Calculations with r2SCAN+D3(BJ), carried out in VASP, give the Young's modulus, volume per atom and minimum direct gap of the 7 crystals of space group R-3m listed below.

| crystal | Young's modulus (GPa) | volume per atom (Å³) | minimum direct gap (eV) |
|---|---|---|---|
| Bi2Te2S | 47.26 | 31.8 | 0.58 |
| SnSe2 | 46.11 | 26.3 | 0.82 |
| La2GeCl2 | 38.70 | 30.6 | 0.71 |
| La2GeI2 | 35.37 | 37.6 | 0.63 |
| Sb2Se3 | 54.65 | 27.0 | 0.15 |
| GaS | 62.50 | 21.5 | 2.09 |
| La2GeBr2 | 37.26 | 33.5 | 0.70 |

A tendency can be seen for the volume per atom to be smaller in crystals whose Young's modulus is higher. For Bi2Te2S and SnSe2 the tendency does not hold. With 47.26 GPa, the Young's modulus of Bi2Te2S is higher than the 46.11 GPa of SnSe2, yet its volume per atom, 31.8 Å³, is larger than 26.3 Å³.